## Crystals that contain tin: Debye temperature, minimum optical phonon frequency and c-axis phonon-limited resistivity at 300 K

Below are Debye temperature, minimum optical phonon frequency and c-axis phonon-limited resistivity at 300 K for 7 crystals that contain tin. The values were computed with PBEsol, using the unnamed code.

| crystal | structure | elastic Debye temperature (K) | min. optical phonon at Γ (cm⁻¹) | c-axis phonon-limited resistivity at 300 K (μΩ cm) |
|---|---|---|---|---|
| CoAuSn4 | P4/mmm | 196.4 | 61 | 16.89 |
| AgPdSn2 | P-3m1 | 198.4 | 92 | 16.49 |
| InNiAuSn | P3m1 | 230.2 | 102 | 17.99 |
| NiAgSn2 | P-3m1 | 259.3 | 105 | 17.50 |
| In2Ni2SnSb | P-4m2 | 259.6 | 72 | 19.08 |
| SrMg2InSn | I4mm | 271.4 | 70 | 28.91 |
| InNi3Sn2 | P6/mmm | 337.2 | 83 | 3.90 |

Minimum optical phonon frequency and c-axis phonon-limited resistivity at 300 K show no clear relation in this table. Of the crystals listed, SrMg2InSn has the highest c-axis phonon-limited resistivity at 300 K and InNi3Sn2 the lowest.